The band gaps of 8 crystals of space group P-4m2 that contain silicon were obtained from WC calculations performed with FLEUR MaX-R8.1 and are collected in the table. The crystal structures had been relaxed beforehand with PBE. The column for the mean atomic mass is given by the formula and does not depend on the calculations.

```
crystal	band gap (eV)	mean atomic mass (u)
ZrSiO4	2.10	31
Ti2Pt2SiGe	0.85	98
Ti2PdPtSiGe	0.82	83
Si11Ge	0.45	32
Co2PdPtSi2	0.00	79
Si2GeC	0.00	35
La2FeRuSi2	0.00	82
MoSiC2	0.00	37
```

No clear relation between the mean atomic mass and the band gap is apparent in this table.